## Comparison of band gap and density across crystals that contain barium

The table below lists the band gap and density of 8 crystals that contain barium, as calculated with r2SCAN in the unnamed plane-wave code. The mean atomic mass is included for reference. It is fixed by the formula and does not come from the calculations.

| crystal | structure | mean atomic mass (u) | band gap (eV) | density (g/cm³) |
|---|---|---|---|---|
| BaNb | Pmm2 | 115.12 | 0.00 | 7.004 |
| Ba3As2 | P-3m1 | 112.37 | 0.59 | 4.885 |
| BaS | CsCl type | 84.70 | 1.92 | 4.992 |
| BaS | WC type | 84.70 | 2.40 | 4.284 |
| BaNaBr3 | cubic perovskite | 80.01 | 3.64 | 2.707 |
| BaO | rock salt | 76.66 | 2.38 | 5.977 |
| BaF2 | fluorite | 58.44 | 7.40 | 4.899 |
| BaZrO3 | Pmm2 | 55.31 | 3.71 | 6.176 |

The largest band gap in the table is found for BaF2, at 7.40 eV, and the smallest band gap for BaNb, at 0.00 eV. On the whole, a larger band gap is accompanied by a lower mean atomic mass, though some exceptions occur. If BaS (WC type) is compared with BaO, the tendency is seen to be reversed. The band gap of BaS (WC type) (2.40 eV) is larger than that of BaO (2.38 eV), whereas its mean atomic mass (84.70 u) is higher than that of BaO (76.66 u). If BaNaBr3 is compared with BaZrO3, the values of band gap, 3.64 eV and 3.71 eV, are seen to be close, while those of mean atomic mass, 80.01 u and 55.31 u, are not.